Computed maximum atomic spin moment and change in volume per atom of manganese-doped crystals

The following data cover 14 manganese-doped crystals. For each, the table gives the maximum atomic spin moment and change in volume per atom, calculated with r2SCAN in the unnamed plane-wave code.

| crystal | crystal structure | defect | max. spin moment of an atom (μB) | change in volume (%) |
|---|---|---|---|---|
| WO3 | P6/mmm | Mn-doped, cell of 24 atoms | 2.32 | -1.77 |
| Ta2O5 | C2/c | Mn-doped, cell of 28 atoms | 1.87 | -2.22 |
| TiTaO4 | I4_1md | Mn-doped, cell of 36 atoms | 4.04 | -0.03 |
| Ge | P4_32_12 | Mn-doped, cell of 48 atoms | 3.83 | 0.12 |
| TiAlRu2 | Heusler | Mn-doped, cell of 32 atoms | 3.04 | -0.62 |
| CuRh2Si | Heusler | Mn-doped, cell of 32 atoms | 3.93 | 0.66 |
| Ti2O | CdI2 type | Mn-doped, cell of 27 atoms | 3.72 | -0.01 |
| Ni3Pt | Cu3Au type | Mn-doped, cell of 32 atoms | 3.79 | 0.75 |
| IrO2 | P4_2/mnm | Mn-doped, cell of 24 atoms | 2.59 | -1.46 |
| PbTiO3 | P4mm | Mn-doped, cell of 40 atoms | 2.46 | -2.92 |
| ZnS | zinc blende | Mn-doped, cell of 32 atoms | 4.32 | 0.70 |
| TiC | rock salt | Mn-doped, cell of 32 atoms | 2.48 | -0.82 |
| BaFeO3 | P6_3/mmc | Mn-doped, cell of 30 atoms | 3.84 | 0.69 |
| Co | fcc | Mn-doped, cell of 27 atoms | 3.41 | 1.05 |

As a rule, crystals with a larger maximum atomic spin moment also have a larger change in volume per atom, though the tendency is not strict. Mn-doped TiTaO4 and Mn-doped Co show an exception. The maximum atomic spin moment is larger for Mn-doped TiTaO4 (4.04 μB, against 3.41 μB for Mn-doped Co), yet the change in volume per atom of Mn-doped TiTaO4 is smaller: -0.03 % against 1.05 %. Another case that does not follow the tendency involves Mn-doped CuRh2Si and Mn-doped Ni3Pt. With 3.93 μB, the maximum atomic spin moment of Mn-doped CuRh2Si is larger than the 3.79 μB of Mn-doped Ni3Pt, while the change in volume per atom of Mn-doped CuRh2Si is smaller, 0.66 % against 0.75 %. The maximum atomic spin moment hardly differs between Mn-doped PbTiO3 and Mn-doped TiC, at 2.46 μB and 2.48 μB. Their changes in volume per atom, -2.92 % and -0.82 %, differ clearly. The change in volume per atom ranges from -2.92 % for Mn-doped PbTiO3 to 1.05 % for Mn-doped Co.